We calculated the mean nearest-neighbour distance and density of 8 crystals of space group P4/mmm with PET-OMat-S. The calculations used UPET 0.3.1. The table gives the results. The column for mean atomic mass is derived from the formula rather than calculated.

```
crystal	mean nearest-neighbour distance (Å)	density (g/cm³)	mean atomic mass (u)
SrTi2SnO6	2.134	5.378	39.8
CrPbO2	2.212	8.064	72.8
Ni3Pt	2.507	12.716	92.8
Fe2CoCu	2.527	8.449	58.5
MnNi2PtMo4	2.631	11.371	93.9
Co3Pt2W5	2.650	17.443	148.6
K2PtBr4	2.756	3.881	84.7
TaNbPt6	2.818	18.760	180.5
```

The mean nearest-neighbour distance is largest for TaNbPt6, at 2.818 Å, and smallest for SrTi2SnO6, at 2.134 Å. In most cases, a higher mean atomic mass goes with a larger mean nearest-neighbour distance. An exception is MnNi2PtMo4. Its mean atomic mass of 93.9 u is higher than the 84.7 u of K2PtBr4. Its mean nearest-neighbour distance of 2.631 Å is smaller than the 2.756 Å of K2PtBr4.